### Computed density and longitudinal speed of sound for a set of crystals that contain calcium

The entries of the following table give the density and longitudinal speed of sound of 10 crystals that contain calcium, as computed with PET-MAD-S 1.6 in UPET. Unlike the other columns, the mean atomic mass does not come from the calculations. It is fixed by the formula of each crystal.

| crystal | structure | density (g/cm³) | mean atomic mass (u) | longitudinal speed of sound (km/s) |
|---|---|---|---|---|
| SrCaH4 | Pmc2_1 | 2.741 | 22.0 | 5.6 |
| Ca4ZnBi | P4mm | 3.748 | 72.4 | 3.7 |
| SrCaAsBr | P4/mmm | 3.988 | 70.6 | 4.5 |
| Ca3SnSe4 | Pm-3m | 4.346 | 69.4 | 4.7 |
| SrCaCu2P2 | P-3m1 | 4.503 | 52.8 | 5.5 |
| CaMoGeO6 | P312 | 4.574 | 33.9 | 6.3 |
| CaScAgN2 | R3m | 4.921 | 44.2 | 5.2 |
| CaPdBN | P4/nmm | 5.297 | 42.8 | 6.2 |
| CaLa3Sn2 | P-3m1 | 6.102 | 115.7 | 3.4 |
| CaZnCu4 | Cmmm | 6.583 | 59.9 | 4.7 |

Among all entries, the highest longitudinal speed of sound is found for CaMoGeO6 and the lowest longitudinal speed of sound for CaLa3Sn2, with values of 6.3 km/s and 3.4 km/s respectively. Sorting the crystals by longitudinal speed of sound reveals a general tendency for the mean atomic mass to be lower where the longitudinal speed of sound is higher. The trend does not hold for every pair. For SrCaCu2P2 the longitudinal speed of sound is 5.5 km/s, higher than the 5.2 km/s of CaScAgN2, but the mean atomic mass of SrCaCu2P2 is 52.8 u, which is higher than the 44.2 u found for CaScAgN2.